Computed gap between filled and empty levels, outward shift of the neighbours and maximum shift of a host atom across point defects in crystals that contain silicon

So far, 6 point defects in crystals that contain silicon have been calculated with GFN1-xTB in tblite, and their gap between filled and empty levels, outward shift of the neighbours and maximum shift of a host atom are listed in the table.

\begin{tabular}{lrrrrr}
\hline
crystal & crystal structure & defect & gap between filled and empty levels (eV) & mean outward shift of neighbours (Å) & max. shift of a host atom (Å) \\
\hline
Si2Ge & Cm & Ge vacancy (site 4 of 4), cell of 35 atoms & 0.000 & -0.235 & 0.31 \\
SiGe6 & R-3m & Ge vacancy (site 2 of 6), cell of 55 atoms & 0.000 & -0.155 & 0.17 \\
SiGe & Pm & Si vacancy (site 4 of 4), cell of 31 atoms & 0.000 & -0.083 & 0.22 \\
Si3Ge2 & R3m & Si-on-Ge antisite (next to 4 Ge), cell of 40 atoms & 0.391 & -0.031 & 0.04 \\
SiGe3 & P3m1 & Si-on-Ge antisite (next to 3 Ge and 1 Si), cell of 36 atoms & 0.207 & -0.030 & 0.04 \\
Si3Ge & P3m1 & Ge-on-Si antisite (next to 1 Ge and 3 Si), −1.5\% biaxial strain in the (0001) plane, cell of 36 atoms & 0.154 & 0.047 & 0.08 \\
\hline
\end{tabular}

Where the maximum shift of a host atom is larger, the gap between filled and empty levels is usually smaller.